Ionisation energy and band gap for a set of films with (010) faces

This entry collects calculated values of the ionisation energy and band gap for 8 films with (010) faces. All calculations were carried out in GPAW at the HSE06@PBE level. All structures used here were previously relaxed with r2SCAN.

\begin{tabular}{lrrrr}
\hline
crystal & crystal structure & film & ionisation energy (eV) & band gap (eV) \\
\hline
BaSnS2(010) & P2\_1/c & 18.1 Å & 4.29 & 2.51 \\
AlIn2As3(010) & Imm2 & 6.3 Å & 5.35 & 1.10 \\
Ga4InP5(010) & Cm & 5.8 Å & 5.79 & 1.13 \\
BeCd4Te3Se2(010) & Cm & 4.3 Å & 6.11 & 2.86 \\
Cd3Se2S(010) & Cmc2\_1 & 3.7 Å & 6.26 & 2.66 \\
InAgS2(010) & Pna2\_1 & 8.2 Å & 6.67 & 2.32 \\
Au2O3(010) & Fdd2 & 6.4 Å & 7.36 & 1.03 \\
SiGeO4(010) & Cmmm & 9.2 Å & 8.87 & 4.05 \\
\hline
\end{tabular}

Of all entries, the band gap is largest for SiGeO4(010) and smallest for Au2O3(010), the values being 4.05 eV and 1.03 eV respectively. Comparing the ionisation energy with the band gap across the table reveals no evident trend. Separating the 3 crystals that contain indium from the others gives mean band gap values of 1.52 eV and 2.62 eV respectively.